This table holds 18 crystals of space group P3m1 that contain iridium. Each row gives the lattice parameter a and formation energy, calculated with r2SCAN in the unnamed code.

<table>
<tr><th>crystal</th><th>a (Å)</th><th>formation energy (eV/atom)</th></tr>
<tr><td>Al2RhIr</td><td>2.82</td><td>-0.37</td></tr>
<tr><td>Ni2AgIr3</td><td>2.70</td><td>0.18</td></tr>
<tr><td>Al6Cu3Ir</td><td>4.15</td><td>-0.45</td></tr>
<tr><td>Al3CuIr</td><td>4.18</td><td>-0.66</td></tr>
<tr><td>AlCuIr</td><td>2.77</td><td>-0.24</td></tr>
<tr><td>LiCoIrSi</td><td>3.97</td><td>-0.50</td></tr>
<tr><td>AgIrRuMo</td><td>2.75</td><td>0.19</td></tr>
<tr><td>FeNi2Ir3</td><td>2.66</td><td>0.19</td></tr>
<tr><td>Ni2Ir3Ru</td><td>2.69</td><td>0.07</td></tr>
<tr><td>AlCuIr2</td><td>2.73</td><td>-0.15</td></tr>
<tr><td>TiAgIrRu</td><td>2.76</td><td>0.10</td></tr>
<tr><td>CuAgIrRu</td><td>2.71</td><td>0.19</td></tr>
<tr><td>Al3NiIrRu</td><td>4.17</td><td>-0.85</td></tr>
<tr><td>Cu2AgIr</td><td>2.68</td><td>0.18</td></tr>
<tr><td>Pt2RhIr</td><td>2.74</td><td>0.04</td></tr>
<tr><td>NiIrRu2</td><td>2.69</td><td>0.04</td></tr>
<tr><td>AlCuAgIr</td><td>2.80</td><td>-0.14</td></tr>
<tr><td>Ni2CuIr3</td><td>2.67</td><td>0.10</td></tr>
</table>

The formation energy and the lattice parameter a tend to move in opposite directions. A higher formation energy usually goes with a smaller lattice parameter a. An exception is AgIrRuMo against Ni2Ir3Ru: AgIrRuMo has the higher formation energy of the two (0.19 eV/atom against 0.07 eV/atom), yet its lattice parameter a of 2.75 Å is larger than that of Ni2Ir3Ru (2.69 Å). Another exception comes from CuAgIrRu and Ni2CuIr3. The formation energy of CuAgIrRu is 0.19 eV/atom, and that of Ni2CuIr3 is 0.10 eV/atom. So CuAgIrRu has the higher formation energy. Still, its lattice parameter a of 2.71 Å is larger than the 2.67 Å of Ni2CuIr3.